### Maximum atomic spin moments of crystals that contain iron

Here are calculated values for 17 crystals that contain iron, covering maximum atomic spin moments, obtained with PBE using VASP. Unlike the other columns, the mean atomic mass is simply worked out from the formula.

<table>
<tr><th>crystal</th><th>mean atomic mass (u)</th><th>max. spin moment of an atom (μB)</th></tr>
<tr><td>CaFe4O8 (R-3m)</td><td>30</td><td>1.4</td></tr>
<tr><td>Fe2NiO3 (I4/mmm)</td><td>36</td><td>3.5</td></tr>
<tr><td>Ta2MnFeO8 (Cm)</td><td>50</td><td>3.8</td></tr>
<tr><td>Fe8Si6GeSn (R3)</td><td>50</td><td>1.8</td></tr>
<tr><td>KLaTaFeO6 (F-43m)</td><td>51</td><td>0.9</td></tr>
<tr><td>CrFe3 (C2/m)</td><td>55</td><td>1.7</td></tr>
<tr><td>FeNi6 (C2/m)</td><td>58</td><td>2.7</td></tr>
<tr><td>Ti6Ga16Fe7 (I4/mmm)</td><td>62</td><td>1.7</td></tr>
<tr><td>Sc2FeRh5B2 (P4/mbm)</td><td>68</td><td>3.2</td></tr>
<tr><td>NbGaFe (Pnma)</td><td>73</td><td>2.0</td></tr>
<tr><td>La4Fe5As8 (Amm2)</td><td>84</td><td>1.8</td></tr>
<tr><td>TlFe2P (Pnma)</td><td>87</td><td>2.1</td></tr>
<tr><td>Fe2CoNi2Pd2Pt (Pmmm)</td><td>87</td><td>3.1</td></tr>
<tr><td>FeOsWB2 (Pnnm)</td><td>90</td><td>1.1</td></tr>
<tr><td>FeCuIr4Se8 (F-43m)</td><td>109</td><td>3.0</td></tr>
<tr><td>FeNi8Pt7 (Fmmm)</td><td>118</td><td>3.1</td></tr>
<tr><td>Nb10FeBi4Sb (I422)</td><td>121</td><td>2.1</td></tr>
</table>

Ta2MnFeO8 has the largest maximum atomic spin moment in the table at 3.8 μB, while KLaTaFeO6 has the smallest at 0.9 μB. Comparing the mean atomic mass with the maximum atomic spin moment row by row, no consistent pattern shows up.